Films that contain titanium, with surface energy and mean nearest-neighbour distance

Given below are surface energy and mean nearest-neighbour distance of 17 films that contain titanium, as calculated with MACE-MPA-0 using MACE 0.3.16.

```
crystal,crystal structure,film,surface energy (J/m²),mean nearest-neighbour distance (Å)
TiAu2(001),I4/mmm,12.7 Å,1.24,2.8341
Ti3Al(0001),P6_3/mmc,6.9 Å,1.72,2.7517
TiAl2(100),Cmmm,7.9 Å,1.69,2.7365
TiPt(001),Pmma,9.6 Å,1.68,2.6857
TiCuSb(10-10),P6_3/mmc,7.8 Å,0.82,2.6845
Ti2ZnPt(110),P4mm,6.8 Å,1.42,2.6282
TiNbMo2(010),Imm2,4.4 Å,2.18,2.6230
HfTiSi4(110),F222,8.5 Å,2.02,2.5310
HfTiN2(10-10),P-3m1,10.7 Å,1.60,2.1339
TiVC2(11-20),R-3m,7.5 Å,2.88,2.0286
TiN(110),rock salt,5.9 Å,2.62,2.0218
TiMoN(110),I4_1md,4.4 Å,2.36,1.9736
TiO(10-11),P-62m,7.1 Å,1.19,1.9716
TiCrC2(10-10),R-3m,5.1 Å,3.20,1.9160
TiO2(001),rutile,7.4 Å,1.44,1.8889
TiGeO4(100),Cmmm,12.8 Å,0.49,1.8701
ZrTiO4(100),Pmn2_1,5.9 Å,0.37,1.8625
```

The mean nearest-neighbour distance and the surface energy appear unrelated here. At 2.8341 Å, the mean nearest-neighbour distance of TiAu2(001) is the largest in the table. The smallest is that of ZrTiO4(100), at 1.8625 Å.